### Poisson's ratio and longitudinal speed of sound for a set of crystals of space group Cm

This table gives calculated Poisson's ratio and longitudinal speed of sound for 9 crystals of space group Cm. The method is PET-MAD-S 1.6, and the calculations were done in UPET.

| crystal | Poisson's ratio | longitudinal speed of sound (km/s) |
|---|---|---|
| MgCdSn3Se5 | 0.3930 | 3.099 |
| Al2GaAu3Te6 | 0.3642 | 3.194 |
| Zn3Te2S | 0.2914 | 4.099 |
| ZnCd4SeS4 | 0.3635 | 4.165 |
| ScHfVW2Mo | 0.3075 | 4.725 |
| Si3Ge4Sn3 | 0.2608 | 4.736 |
| HfTa2Nb4N7 | 0.2911 | 6.237 |
| Al8GaInP10 | 0.2562 | 7.020 |
| Sc3AlInN5 | 0.2194 | 8.620 |

The longitudinal speed of sound mostly runs against the Poisson's ratio. A higher Poisson's ratio usually comes with a lower longitudinal speed of sound. Not every crystal fits. ZnCd4SeS4 has the higher Poisson's ratio (0.3635, against 0.2914 for Zn3Te2S) but the higher longitudinal speed of sound (4.165 km/s, against 4.099 km/s).

The Poisson's ratio of Si3Ge4Sn3 is 0.2608, close to the 0.2562 of Al8GaInP10. The longitudinal speed of sound, however, is 4.736 km/s for Si3Ge4Sn3 and 7.020 km/s for Al8GaInP10. The Poisson's ratio ranges from 0.2194 for Sc3AlInN5 to 0.3930 for MgCdSn3Se5.